For 13 crystals of space group Amm2, we calculated the band gaps with revPBE in Quantum ESPRESSO, and the results are collected below. The crystal structures were relaxed beforehand with PBEsol. The column for mean atomic mass is derived from the formula alone and is not a calculated result. revPBE tends to give band gaps that are smaller than those measured. Calculations of this kind do not show whether all of these crystals can be made, and some of them exist only on paper.

```
crystal      band gap (eV)  mean atomic mass (u)
CoPt5Si2Ge            0.00                   129
CoPd5Si2Ge            0.00                    80
CoRu5Si2Ge            0.00                    77
La2Ni4SiGe3           0.00                    76
La2Ni4Si3Ge           0.00                    67
ZrTiPb2O6             2.31                    65
SrZr3Pb2O9            3.31                    61
CaZr3Pb2O9            3.25                    58
SrCaHf2O6             4.06                    58
CoNi5Si2Ge            0.00                    53
Zr3HfO8               4.20                    48
TiSnO3                1.22                    43
SrCaZr2O6             3.65                    41
```

The 6 crystals that contain germanium have a mean band gap of 0.00 eV, compared with 3.14 eV for the rest. Crystals with a larger band gap mostly show a lower mean atomic mass, with some exceptions. This does not hold for ZrTiPb2O6 and CoNi5Si2Ge. The band gap of ZrTiPb2O6 is larger (2.31 eV against 0.00 eV), but its mean atomic mass of 65 u is higher than the 53 u of CoNi5Si2Ge. Likewise, SrCaHf2O6 and TiSnO3 do not follow the trend. The band gap of SrCaHf2O6 is larger, at 4.06 eV against 1.22 eV for TiSnO3, yet the mean atomic mass of SrCaHf2O6, 58 u, is higher than that of TiSnO3, 43 u.